Table of formation energy and volume per atom for crystals that contain oxygen

We calculated formation energy and volume per atom for 14 crystals that contain oxygen. The method was r2SCAN+D4. The program was VASP. The results are listed below.

| crystal | formation energy (eV/atom) | volume per atom (Å³) |
|---|---|---|
| LiBO2 (I-42d) | -2.64 | 7.1 |
| AgBO2 (I-42d) | -1.62 | 9.2 |
| Sr2MgTeO6 (P4/mmm) | -2.41 | 12.8 |
| InP2BrO4 (P4/mmm) | -1.10 | 12.9 |
| Ag3PO3 (R3c) | -1.01 | 13.4 |
| BaMg3O4 (Pm-3m) | -2.30 | 13.4 |
| BaNaLaTeO6 (F-43m) | -2.54 | 13.5 |
| SiO2 (P6_222) | -3.08 | 13.6 |
| Ag6AsPO6 (R3) | -0.85 | 13.6 |
| SiO2 (P4_12_12) | -3.07 | 13.7 |
| Ag3AsO3 (R3c) | -0.69 | 13.9 |
| Lu2SO2 (P-3m1) | -3.55 | 15.4 |
| Sb2O3 (Fd-3m) | -1.50 | 17.0 |
| Ba3MgO4 (Pm-3m) | -2.50 | 19.0 |

No clear trend links volume per atom and formation energy in these data. BaMg3O4 and Ag6AsPO6 have nearly the same volume per atom, 13.4 Å³ and 13.6 Å³. Their formation energies differ clearly, at -2.30 eV/atom and -0.85 eV/atom. The formation energy ranges from -3.55 eV/atom for Lu2SO2 to -0.69 eV/atom for Ag3AsO3.